For this entry we calculated the maximum atomic spin moment and gap between filled and empty levels of 15 point defects in crystals that contain oxygen, using LDA as implemented in CP2K. We did not relax the structures again here. They come from an earlier relaxation with r2SCAN.

| crystal | crystal structure | defect | max. spin moment of an atom (μB) | gap between filled and empty levels (eV) |
|---|---|---|---|---|
| GeSnO4 | P2/c | N-doped, cell of 24 atoms | 0.906 | 1.10 |
| InBO3 | R-3c | N-doped, cell of 40 atoms | 0.877 | 0.91 |
| MgZrTiO5 | Amm2 | 5% N | 0.787 | 0.47 |
| MoO3 | P2_1/c | N-doped, cell of 32 atoms | 0.758 | 0.18 |
| Ga2CdO4 | spinel | Cd vacancy, cell of 27 atoms | 0.503 | 0.00 |
| Al2GaInO6 | R3 | Al vacancy (site 1 of 2), cell of 39 atoms | 0.495 | 0.05 |
| CO2 | P4_12_12 | 12.5% Sb | 0.422 | 0.30 |
| PbSb2S3O3 | Cm | Sn-doped, cell of 27 atoms | 0.400 | 0.17 |
| CaGe2O5 | P-1 | Ga-doped, cell of 32 atoms | 0.298 | 0.00 |
| TiZnO3 | R-3 | In-doped, cell of 40 atoms | 0.293 | 0.00 |
| K2BrClO6 | R3m | Se-doped, cell of 40 atoms | 0.264 | 0.19 |
| InCuO2 | R-3m | P-doped, cell of 28 atoms | 0.185 | 0.00 |
| ScAlO3 | R32 | Zn-doped, cell of 40 atoms | 0.129 | 0.00 |
| Ag3SeNO3 | R3c | Ge-doped, cell of 32 atoms | 0.000 | 0.00 |
| ZrO2 | P2_1/c | Mo-doped, cell of 24 atoms | 0.000 | 0.00 |

Crystals with a larger maximum atomic spin moment tend to have a larger gap between filled and empty levels as well, though this is a tendency and not a strict rule. Take the Cd vacancy in Ga2CdO4 (maximum atomic spin moment 0.503 μB, gap between filled and empty levels 0.00 eV) and Se-doped K2BrClO6 (maximum atomic spin moment 0.264 μB, gap between filled and empty levels 0.19 eV). The first has the larger maximum atomic spin moment, but its gap between filled and empty levels is smaller, which goes against the trend.